Computed band gap and Debye temperature of selected crystals that contain hafnium

Below are the band gap and Debye temperature of 9 crystals that contain hafnium. The values are results of PBE calculations carried out with the unnamed code.

\begin{tabular}{lrrr}
\hline
crystal & structure & band gap (eV) & elastic Debye temperature (K) \\
\hline
Cs2HfCl6 & Fm-3m & 4.23 & 110.73 \\
HfTiSiGe & Pmma & 0.00 & 277.19 \\
BaHfS3 & cubic perovskite & 0.73 & 314.18 \\
Hf3Pb3N8 & Imm2 & 0.00 & 345.72 \\
HfO2 & rutile & 3.90 & 473.16 \\
Sr2HfTiO6 & Amm2 & 2.90 & 473.24 \\
KLaHf2O6 & Fm-3m & 2.54 & 485.06 \\
BaHfAl2O6 & P4/mmm & 2.11 & 604.93 \\
HfSi3O8 & P2/m & 1.77 & 815.73 \\
\hline
\end{tabular}

The Debye temperature ranges from 110.73 K for Cs2HfCl6 to 815.73 K for HfSi3O8. Comparing the band gap with the Debye temperature for these crystals gives no clear relation. Of the crystals in the table, 5 contain oxygen. Their mean Debye temperature is 570.42 K, while that of the others is 261.95 K.